Values of band gaps for crystals that contain rubidium

Below are 12 crystals that contain rubidium with their band gaps. The values come from calculations with HSEsol, run in VASP. The crystal structures used here were relaxed beforehand with PBEsol. The mean atomic mass is not a calculated result. It follows from the formula.

```
crystal       structure  mean atomic mass (u)  band gap (eV)
RbHfAgTe3        P2_1/m                 125.8           0.72
RbAuI2Br            P-1                 123.2           0.59
RbAuIBr2            P-1                 113.8           0.52
Rb2Au2IBr5           P1                 109.1           0.69
RbGeI3              R3m                 107.8           0.53
RbLaSe2            R-3m                  95.6           2.94
CsRbK2Se6            Cm                  77.0           1.47
RbK2Ta3B2O12       Amm2                  46.0           4.05
RbTiCuN2          P-4m2                  45.0           1.85
Rb2NiF6           Fm-3m                  38.2           4.39
RbKNiF6           F-43m                  33.0           4.34
RbNaLi2O2        Pmn2_1                  25.7           2.97
```

A larger band gap goes with a lower mean atomic mass in most cases here. This does not hold for RbHfAgTe3 and RbGeI3. RbHfAgTe3 has the larger band gap of the two, 0.72 eV against 0.53 eV. Its mean atomic mass of 125.8 u is higher than the 107.8 u of RbGeI3. Rb2NiF6 and RbNaLi2O2 break the tendency too. Rb2NiF6 has the larger band gap, 4.39 eV against 2.97 eV. Yet its mean atomic mass is higher: 38.2 u against 25.7 u.